Computed minimum direct gap and effective electron mass of sheets that contain sulfur

The table below lists minimum direct gap and effective electron mass for 9 sheets that contain sulfur, all calculated with PBE+D3(BJ) in VASP.

| crystal | form | minimum direct gap (eV) | electron mass (mₑ) |
|---|---|---|---|
| W3MoTeS7 | 2 layers | 1.231 | 0.5 |
| YInSe2S | 2 layers | 1.323 | 0.5 |
| PtSnSe2S2 | 3 layers | 0.837 | 0.9 |
| GaIn3Se3S | single layer | 1.763 | 0.2 |
| HfS2 | 3 layers | 1.924 | 0.4 |
| VReTeS3 | single layer | 1.041 | 0.6 |
| Hf2Sn2Se5S3 | 2 layers | 1.175 | 0.6 |
| Sn3Se5S | single layer | 1.212 | 0.3 |
| SiS2 | 2 layers | 2.050 | 0.3 |

For minimum direct gap, the range runs from 0.837 eV for PtSnSe2S2 up to 2.050 eV for SiS2. In most cases a larger minimum direct gap goes along with a smaller effective electron mass. Compare YInSe2S with Sn3Se5S: YInSe2S has the larger minimum direct gap, 1.323 eV against 1.212 eV, and still its effective electron mass is larger, 0.5 mₑ against 0.3 mₑ. Averaged over the 3 crystals that contain tin, the minimum direct gap is 1.075 eV. The others average 1.555 eV.